### Overview of mean nearest-neighbour distance and density of states near the Fermi level in crystals of three elements

The table lists the mean nearest-neighbour distance and density of states near the Fermi level of 18 crystals of three elements, calculated with PBEsol in the unnamed plane-wave code. The column for mean atomic mass is derived from the formula alone.

| crystal | structure | mean nearest-neighbour distance (Å) | mean atomic mass (u) | DOS within 0.2 eV of the Fermi level (states/eV per atom) |
|---|---|---|---|---|
| Nb2Fe3Mo | R-3m | 2.52 | 75 | 1.286 |
| K2WCl6 | Fm-3m | 2.59 | 53 | 1.063 |
| MgHgBi | half-Heusler | 3.00 | 145 | 0.596 |
| HfTiB2 | P4/mmm | 2.32 | 62 | 0.570 |
| Y3GaO | Pm-3m | 2.51 | 70 | 0.519 |
| TaNb4N5 | I4/mmm | 2.17 | 62 | 0.474 |
| ZrTaSi2 | P2_1/m | 2.54 | 82 | 0.441 |
| Ga2PN | P4/mmm | 2.36 | 46 | 0.422 |
| HfVB2 | Pmn2_1 | 2.07 | 63 | 0.409 |
| ZrTi4N5 | C2/m | 2.09 | 35 | 0.405 |
| ZrTiN2 | P4/mmm | 2.20 | 42 | 0.405 |
| TiWGe4 | P4/mmm | 2.71 | 87 | 0.350 |
| Ta5SbAs3 | Cm | 2.66 | 139 | 0.330 |
| Ti3C2N | P-3m1 | 2.12 | 30 | 0.234 |
| MgCuBi | P4/nmm | 2.78 | 99 | 0.198 |
| Hf3TaC4 | P4/mmm | 2.25 | 96 | 0.185 |
| GaAgTe2 | I4/mcm | 2.80 | 108 | 0.183 |
| GeSn4C3 | P-4m2 | 2.26 | 73 | 0.174 |

The highest density of states near the Fermi level in the table belongs to Nb2Fe3Mo (1.286 states/eV per atom), the lowest to GeSn4C3 (0.174 states/eV per atom). Sorting by density of states near the Fermi level gives no clear order in mean atomic mass. The mean density of states near the Fermi level is 0.198 states/eV per atom among the 3 crystals that contain carbon and 0.510 states/eV per atom among the others.